Results for films that contain aluminium: ionisation energy and minimum direct gap

All values in the table come from PBE calculations in GPAW 26.7.0, and they cover the ionisation energy and minimum direct gap of 14 films that contain aluminium. All structures had been relaxed beforehand with PBEsol.

```
crystal           crystal structure                     film  ionisation energy (eV)  minimum direct gap (eV)
Al2O3(0001)                       –   9 Å, Al at the surface                     6.6                      4.9
ScAlGa2O6(100)                    –  12 Å, Sc at the surface                     6.5                      3.6
AlGaO3(100)                    C2/m                    5.9 Å                     7.2                      3.3
Al2GaAs2P(100)                 Imm2                    4.0 Å                     5.5                      2.0
AlGa2P3(100)                  I-4m2                    7.7 Å                     5.5                      1.8
Al3Sb2As(11-20)                P3m1                    4.2 Å                     5.1                      1.8
AlGaB2N4(010)                    Cm                    4.2 Å                     5.4                      1.5
Al2AsP(11-20)                   R3m                   11.8 Å                     5.5                      1.5
Al2SbAs(11-20)                 P3m1                    8.4 Å                     5.0                      1.4
AlB3As2P2(010)                   Cm                    3.4 Å                     5.5                      1.4
InAlN2(110)                   I-42d                   10.0 Å                     5.3                      1.3
AlIn2As3(100)                 I-4m2                    8.4 Å                     5.0                      1.1
Al3SbAs2(11-20)                P3m1                   10.3 Å                     5.0                      0.8
AlGaInAs3(11-20)               P3m1                    6.2 Å                     5.0                      0.6
```

In terms of minimum direct gap, the range runs from 0.6 eV for AlGaInAs3(11-20) up to 4.9 eV for Al2O3(0001). Crystals with a larger minimum direct gap mostly have a higher ionisation energy as well, though not in every case. Al3Sb2As(11-20) doesn't follow this. Its minimum direct gap is larger than that of AlB3As2P2(010) (1.8 eV against 1.4 eV), yet its ionisation energy, 5.1 eV, is lower than the 5.5 eV of AlB3As2P2(010). The 3 crystals that contain oxygen have a mean minimum direct gap of 3.9 eV, and the others one of 1.4 eV.